The density of states near the Fermi level and Fermi velocity of the 17 crystals of space group R-3m in the following table are calculated values, obtained with WC as implemented in FLEUR. Each structure entered these calculations after a prior relaxation with PBE. The mean atomic mass needs no calculation of the crystal and is obtained from the formula alone.

```
crystal	DOS within 0.2 eV of the Fermi level (states/eV per atom)	mean Fermi velocity (×10⁵ m/s)	mean atomic mass (u)
TaCu	0.78	5.13	122.2
TaWB2	0.35	5.14	96.6
TaMoC2	0.45	5.66	75.2
YZrS2	0.48	7.18	61.1
GaBi	0.57	10.99	139.4
TiTaB2	0.37	6.49	62.6
TiAl	1.13	2.85	37.4
CoPd	1.17	3.36	82.7
FePd	0.94	3.64	81.1
Nb2CN	0.31	7.22	53.0
FeRu	1.25	3.79	78.5
GdY	1.83	2.50	123.1
Zr2CN	0.25	8.10	52.1
AuPt	0.61	6.17	196.0
CoAg	1.06	3.38	83.4
PrY	6.33	0.77	114.9
ZnGeTe2	0.31	7.00	98.3
```

The Fermi velocity is highest for GaBi, at 10.99 ×10⁵ m/s, and lowest for PrY, at 0.77 ×10⁵ m/s. There is a general tendency for the density of states near the Fermi level to be lower in crystals whose Fermi velocity is higher. The tendency does not hold for every pair. GaBi has the higher Fermi velocity (10.99 ×10⁵ m/s against 5.14 ×10⁵ m/s for TaWB2), yet its density of states near the Fermi level of 0.57 states/eV per atom is higher than that of TaWB2, at 0.35 states/eV per atom.